Computed values of effective electron mass and band gap for crystals of four elements

This table presents the effective electron mass and band gap of 11 crystals of four elements. The values were computed with optB88-vdW using SIESTA. Before the calculations, the structures were relaxed with r2SCAN.

```
crystal    structure  electron mass (mₑ)  band gap (eV)
SrSn2PbO6     P4/mmm                 0.2          1.140
SrAl2SnO6        R32                 0.3          0.772
Ba2ZrSnO6     P4/mmm                 0.3          2.084
KLaSn2O6       I-42m                 0.3          1.520
Sr2ZrSnO6     P4/mmm                 0.3          2.469
YScGaN3         C2/m                 0.4          0.698
ZrSnPb2O6       P4mm                 0.4          2.281
SrHfAl2O6        R32                 0.7          3.804
HfSi2GeO8         P3                 0.9          4.801
TiSi2SnO8       P3m1                 1.1          3.428
CdSi2SnO6       C2/c                 1.7          2.992
```

As a rule, those crystals whose effective electron mass is larger also have a band gap that is larger. Not every pair follows the trend. YScGaN3, whose effective electron mass is larger than that of Ba2ZrSnO6 (0.4 mₑ versus 0.3 mₑ), has a band gap of 0.698 eV, which is smaller than the 2.084 eV found for Ba2ZrSnO6. A mean band gap of 3.740 eV is found for the 3 entries that contain silicon, against 1.846 eV for the rest of the table.